The change in volume per atom, distance to the site's neighbours and substitution energy were calculated for 8 sulfur-doped crystals that contain nitrogen. The method is SevenNet-0+D3(BJ). The program is SevenNet 0.13.0.

```
crystal    crystal structure                     defect  change in volume (%)  mean distance to neighbours (Å)  substitution energy (eV)
Si3N4                   P31c  S-doped, cell of 28 atoms                   3.6                           2.1374                      3.20
Si5GeN8                   Pm  S-doped, cell of 42 atoms                   2.9                           2.1137                      2.96
Si3Ge3N8                R-3m  S-doped, cell of 28 atoms                   5.0                           2.2291                      2.49
ScAlN2                  C2/m  S-doped, cell of 48 atoms                   2.1                           2.3603                      1.27
YSc5In2N8                R3m  S-doped, cell of 48 atoms                   2.3                           2.5060                      0.58
Y2ScInN4                P4mm  S-doped, cell of 32 atoms                   3.4                           2.5351                      0.52
ZnGeN2                   R3m  S-doped, cell of 28 atoms                   5.1                           2.3196                      0.41
Sn3N4                   P31c  S-doped, cell of 28 atoms                   1.5                           2.5200                     -0.94
```

The distance to the site's neighbours ranges from 2.1137 Å for S-doped Si5GeN8 to 2.5351 Å for S-doped Y2ScInN4. The substitution energy and the distance to the site's neighbours tend to move in opposite directions. A higher substitution energy mostly goes with a smaller distance to the site's neighbours. One exception is S-doped YSc5In2N8. It has a higher substitution energy than S-doped ZnGeN2 (0.58 eV against 0.41 eV), but a larger distance to the site's neighbours (2.5060 Å against 2.3196 Å).

The defects carry no charge. Their energies refer to the pure elements as the source and sink of atoms.